For 14 films with (11-20) faces, the mean nearest-neighbour distance, ionisation energy and surface energy were calculated with PBEsol using SIESTA 5.4.2. The results are collected in the following table.

```
crystal	crystal structure	film	mean nearest-neighbour distance (Å)	ionisation energy (eV)	surface energy (J/m²)
LiAlO2(11-20)	R-3m	7.0 Å	1.887	5.62	2.5
CsAsF6(11-20)	R-3	7.4 Å	1.946	9.18	0.1
Ga2PN(11-20)	P3m1	5.3 Å	2.020	5.34	0.7
Cs2PtC2(11-20)	P-3m1	5.8 Å	2.137	1.04	0.2
InCuSeS(11-20)	P3m1	8.0 Å	2.390	5.15	0.3
CdHgS2(11-20)	P3m1	4.2 Å	2.459	5.82	0.3
BaSrF4(11-20)	R-3m	8.6 Å	2.466	6.06	0.6
Li4BrCl3(11-20)	R-3m	5.6 Å	2.507	5.83	0.5
Ga2InSbAs2(11-20)	P3m1	8.5 Å	2.542	4.72	0.5
GaInBiAs(11-20)	P3m1	4.3 Å	2.554	4.85	0.4
MgCdSe2(11-20)	P3m1	4.3 Å	2.555	6.28	0.4
GaInSb2(11-20)	P3m1	4.5 Å	2.672	4.99	0.4
TlSbPBr(11-20)	R3m	6.0 Å	2.744	4.46	0.4
KYS2(11-20)	R-3m	6.1 Å	2.752	3.93	0.9
```

The surface energy ranges from 0.1 J/m² for CsAsF6(11-20) to 2.5 J/m² for LiAlO2(11-20). For these crystals, knowing the mean nearest-neighbour distance gives little indication of the surface energy.